For 6 crystals of space group P4/nmm that contain sulfur, the band gap and lattice parameter a given here were computed at the LDA level using the unnamed code. Of the quantities listed, the mean atomic mass is the one determined by the formula and not by the calculations. Measured band gaps are usually larger than those calculated with LDA. Calculations of this kind do not show whether all of these crystals can be made, and some of them exist only on paper.

\begin{tabular}{lrrr}
\hline
crystal & band gap (eV) & mean atomic mass (u) & a (Å) \\
\hline
LiLaSO & 3.0 & 48 & 3.9380 \\
LiBiSO & 1.5 & 66 & 3.8486 \\
LaBiS2O & 0.8 & 86 & 3.9745 \\
ZrSO & 0.5 & 46 & 3.5429 \\
LaFeAsS & 0.0 & 75 & 4.0457 \\
LiTlSO & 0.0 & 65 & 3.8694 \\
\hline
\end{tabular}

Of the crystals in the table, 3 contain lithium. Their mean band gap is 1.5 eV, while that of the rest is 0.4 eV. Comparing the lattice parameter a with the band gap across the table reveals no consistent pattern.